## Overview of degree of spin polarisation near the Fermi level and maximum atomic spin moment in crystals of four elements

The following 8 crystals of four elements were calculated with LAK in VASP. The table gives their degree of spin polarisation near the Fermi level and maximum atomic spin moment. The crystal structures were relaxed with LDA before these calculations.

```
crystal,structure,degree of spin polarisation (%),max. spin moment of an atom (μB)
Mn6ZnGeC2,P4/mmm,4.43,3.1
Mn6ZnAgN2,P4/mmm,10.15,3.5
Ba2TaFeO6,P4/mmm,42.76,4.1
TiCrCN,P4/mmm,43.39,2.4
AlRuBi2O6,I4/m,96.51,0.8
RbInCuN2,P-4m2,98.08,0.4
Sr2HfFeO6,Fm-3m,100.00,1.8
AlFeBi2O6,I4/m,100.00,0.9
```

There is an inverse tendency: where the degree of spin polarisation near the Fermi level is higher, the maximum atomic spin moment is usually smaller. Ba2TaFeO6 is an exception to this: its degree of spin polarisation near the Fermi level is higher than that of Mn6ZnGeC2 (42.76 % against 4.43 %), yet its maximum atomic spin moment is larger (4.1 μB against 3.1 μB). A further case concerns Sr2HfFeO6 and AlRuBi2O6. Here Sr2HfFeO6 has the higher degree of spin polarisation near the Fermi level, 100.00 % against 96.51 % for AlRuBi2O6, and its maximum atomic spin moment (1.8 μB) is still larger than that of AlRuBi2O6 (0.8 μB). Despite a similar degree of spin polarisation near the Fermi level of 42.76 % for Ba2TaFeO6 and 43.39 % for TiCrCN, the two differ in maximum atomic spin moment: 4.1 μB against 2.4 μB. Crystals that contain oxygen, 4 in total, average 84.82 % in degree of spin polarisation near the Fermi level, compared with 39.01 % for the remaining ones.